## Calculated degree of spin polarisation near the Fermi level and net spin moment per atom across crystals that contain oxygen

Here are 6 crystals that contain oxygen with their degree of spin polarisation near the Fermi level and net spin moment per atom. None of these numbers were measured. They come from LDA calculations run in the unnamed code. Before these calculations, the structures had been relaxed with PBEsol.

| crystal | degree of spin polarisation (%) | net moment per atom (μB) |
|---|---|---|
| FeRuBi2O6 (P4/mmm) | 39 | 0.53 |
| Sr2RuPbO6 (P4/mmm) | 66 | 0.24 |
| CdCu2SnO4 (P-3m1) | 23 | 0.06 |
| VRuBi2O6 (P4/mmm) | 40 | 0.05 |
| SrHfTi2O6 (R32) | 7 | 0.04 |
| Sr2RuSnO6 (P4/mmm) | 4 | 0.02 |

As a rule, the degree of spin polarisation near the Fermi level goes up with the net spin moment per atom. It is a tendency, not a law. Not every crystal fits. FeRuBi2O6 has a larger net spin moment per atom than Sr2RuPbO6, 0.53 μB against 0.24 μB. Yet its degree of spin polarisation near the Fermi level is lower, 39 % against 66 %. The degree of spin polarisation near the Fermi level ranges from 4 % for Sr2RuSnO6 up to 66 % for Sr2RuPbO6.